Calculated density and mean nearest-neighbour distance for crystals that contain bismuth

This file covers 17 crystals that contain bismuth. Their density and mean nearest-neighbour distance are results of calculations with LDA in SIESTA 5.4.2, not measured values.

```
crystal            structure  density (g/cm³)  mean nearest-neighbour distance (Å)
InBi               CsCl type              9.7                                3.304
In2Bi           antifluorite              7.4                                3.167
BiSb                    P2/m              8.5                                2.972
Bi2TeSe2                R-3m              8.0                                2.947
Mg3Bi2                 P-3m1              6.0                                2.945
NaBiSe2               P4/mmm              6.4                                2.863
InBi2SbSe6               R3m              7.0                                2.836
GaBiTeSe2                R3m              7.2                                2.795
LiBi               NiAs type              8.0                                2.764
BiSbS3                   R3m              6.0                                2.746
InBi3S6                  R3m              6.5                                2.725
Ga4Bi3Sb               P-43m              7.0                                2.683
Ga4Bi2AsP                 Cm              6.4                                2.475
AgBiF4                Pmn2_1              8.1                                2.335
GaBBiAs                  R3m              7.4                                2.284
Sr2AlBiO6              Fm-3m              6.9                                2.080
AlBiO3      cubic perovskite              9.1                                2.019
```

Although their density is almost equal, 8.0 g/cm³ for Bi2TeSe2 and 8.1 g/cm³ for AgBiF4, the mean nearest-neighbour distance differs markedly: 2.947 Å against 2.335 Å. The mean nearest-neighbour distance does not follow the density in any evident way within this set.